Calculated formation energy and effective electron mass for crystals of space group P4mm

For this report, 14 crystals of space group P4mm were studied. Their formation energy and effective electron mass, as calculated with LDA in SIESTA, are shown in the table. The column with the mean atomic mass follows from the formula alone and is not a calculated result.

| crystal | formation energy (eV/atom) | mean atomic mass (u) | electron mass (mₑ) |
|---|---|---|---|
| SnPbO2 | -1.44 | 89 | 0.238 |
| ZnSn3O4 | -1.54 | 61 | 0.448 |
| MgGeO3 | -2.18 | 29 | 0.242 |
| Cr2Ag6BrClO8 | -1.14 | 55 | 1.758 |
| Na6Cr2BrClO8 | -2.19 | 27 | 2.279 |
| MgSnO3 | -2.03 | 38 | 0.204 |
| MgZrO3 | -3.18 | 33 | 0.407 |
| Mg4Te2SeS | -1.12 | 58 | 0.254 |
| PbZrO3 | -2.87 | 69 | 0.310 |
| SrTaNO2 | -2.92 | 63 | 0.425 |
| MgSn3O4 | -1.84 | 56 | 0.473 |
| CaTaNO2 | -2.84 | 53 | 0.499 |
| Cs3TaNb2O9 | -2.93 | 61 | 0.448 |
| BaTaNO2 | -2.90 | 73 | 0.421 |

The largest effective electron mass is found for Na6Cr2BrClO8 and the smallest for MgSnO3, with values of 2.279 mₑ and 0.204 mₑ. In this table, there is no clear relation between the mean atomic mass and the effective electron mass. Although the mean atomic mass of Cr2Ag6BrClO8 (55 u) is almost equal to that of MgSn3O4 (56 u), the effective electron mass differs clearly: 1.758 mₑ against 0.473 mₑ. The series CaTaNO2 0.499 mₑ, SrTaNO2 0.425 mₑ, BaTaNO2 0.421 mₑ changes only one element, which moves down a group of the periodic table. The effective electron mass decreases at each step.